### Crystals of space group P4/nmm that contain oxygen: density and lattice parameter a

rVV10 calculations in VASP 6.6.1 give the density and lattice parameter a of the 6 crystals of space group P4/nmm that contain oxygen listed here. Unlike the other columns, the mean atomic mass comes from the formula alone.

```
crystal  density (g/cm³)  mean atomic mass (u)  a (Å)
GeO                4.899                  44.3   3.66
GeSnO2             5.518                  55.8   3.78
CuSnO2             5.836                  53.6   3.87
CuO                5.430                  39.8   3.88
SnO                5.981                  67.4   3.89
PbO                8.894                 111.6   4.09
```

The lattice parameter a is largest for PbO and smallest for GeO, at 4.09 Å and 3.66 Å. Crystals with a larger lattice parameter a mostly have a higher density as well. Against this tendency, CuO has a larger lattice parameter a than GeSnO2 (3.88 Å against 3.78 Å) and yet a lower density (5.430 g/cm³ against 5.518 g/cm³).